Density of states near the Fermi level and substitution energy of gallium-doped crystals

The following values of density of states near the Fermi level and substitution energy were obtained by calculation for 19 gallium-doped crystals. All calculations used PBEsol as implemented in VASP.

| crystal | crystal structure | defect | DOS within 0.4 eV of the Fermi level (states/eV per atom) | substitution energy (eV) |
|---|---|---|---|---|
| TiN | rock salt | Ga-doped, cell of 32 atoms | 0.373 | 4.33 |
| La5Sb3 | P6_3/mcm | Ga-doped, cell of 32 atoms | 1.076 | 1.89 |
| Zr2Ti2Si3Ge | Pm | Ga-doped, cell of 32 atoms | 0.406 | 0.31 |
| Al4CuIr | I422 | Ga-doped, cell of 24 atoms | 0.407 | 0.28 |
| SnGeSiC | P6_3mc | Ga-doped, cell of 32 atoms | 0.102 | 0.22 |
| Al2Ru | P4/mmm | Ga-doped, cell of 24 atoms | 0.371 | 0.21 |
| Ni6Pt2Si3Ge | Pm | Ga-doped, cell of 24 atoms | 0.374 | 0.19 |
| SrYPb6 | Fm-3m | Ga-doped, cell of 32 atoms | 0.428 | 0.16 |
| Mn2Ge | P6_3/mmc | Ga-doped, cell of 36 atoms | 0.964 | 0.14 |
| Cr2AlC | P6_3/mmc | Ga-doped, cell of 32 atoms | 0.845 | 0.08 |
| Ge | R-3 | Ga-doped, cell of 32 atoms | 0.159 | 0.08 |
| Al7Co | P2/m | Ga-doped, cell of 32 atoms | 0.463 | −0.01 |
| Ti2NbAl12Mo | Pmmm | Ga-doped, cell of 32 atoms | 0.298 | −0.14 |
| Al5Cd2 | I4/mmm | Ga-doped, cell of 35 atoms | 0.388 | −0.20 |
| Be2Si2As3P | Pm | Ga-doped, cell of 32 atoms | 0.115 | −0.37 |
| Sc2Al | P6_3/mmc | Ga-doped, cell of 36 atoms | 1.119 | −0.49 |
| AlIn3PN3 | P3m1 | Ga-doped, cell of 32 atoms | 0.103 | −0.80 |
| FeCu2GeS4 | I-42m | Ga-doped, cell of 32 atoms | 0.389 | −0.83 |
| Nb3Pb | Pm-3n | Ga-doped, cell of 32 atoms | 1.143 | −1.04 |

In this table the density of states near the Fermi level and the substitution energy show no clear relation.

The defects considered carry no charge, and the pure elements serve as the reference for added or removed atoms.